Substitution energy, change in volume per atom and distance to the site's neighbours across cadmium-doped crystals

Below are the substitution energy, change in volume per atom and distance to the site's neighbours of 12 cadmium-doped crystals, all computed with PBEsol using VASP 6.6.1.

\begin{tabular}{lrrrrr}
\hline
crystal & crystal structure & defect & substitution energy (eV) & change in volume (\%) & mean distance to neighbours (Å) \\
\hline
LaMg2 & cubic Laves & Cd-doped, cell of 24 atoms & -0.544 & -1.0 & 3.03 \\
LiMg7 & P-6m2 & Cd-doped, +0.5\% biaxial strain in the (0001) plane, cell of 24 atoms & -0.254 & -0.5 & 3.14 \\
Ta6AgAu & Pm-3 & Cd-doped, cell of 32 atoms & 0.157 & 0.4 & 2.92 \\
AlIn3As3P & P3m1 & Cd-doped, cell of 32 atoms & 0.726 & -0.3 & 2.56 \\
AlGa3SbAs3 & Amm2 & Cd-doped, cell of 32 atoms & 0.856 & 0.9 & 2.61 \\
MgZnGeSnO6 & R3 & Cd-doped, cell of 40 atoms & 0.894 & 2.4 & 2.26 \\
Al3GaSbAs2P & Pm & Cd-doped, cell of 32 atoms & 0.907 & 0.7 & 2.63 \\
MgPd5P & P4/mmm & Cd-doped, cell of 28 atoms & 0.986 & 0.7 & 2.81 \\
Lu2MgS4 & spinel & Cd-doped, cell of 28 atoms & 1.617 & 0.7 & 2.52 \\
InCuO2 & R-3m & Cd-doped, cell of 28 atoms & 1.755 & 0.6 & 2.30 \\
Mg3H3N & Pm-3m & Cd-doped, cell of 28 atoms & 2.183 & 2.2 & 2.18 \\
SiC & P6\_3mc & Cd-doped, cell of 32 atoms & 5.698 & 2.9 & 2.16 \\
\hline
\end{tabular}

The largest change in volume per atom belongs to Cd-doped SiC at 2.9 %, the smallest change in volume per atom to Cd-doped LaMg2 at −1.0 %. In most cases, a crystal with a larger change in volume per atom has a smaller distance to the site's neighbours. Compare Cd-doped AlGa3SbAs3 and Cd-doped InCuO2: the change in volume per atom of Cd-doped AlGa3SbAs3 is larger (0.9 % against 0.6 %), but its distance to the site's neighbours is larger (2.61 Å against 2.30 Å).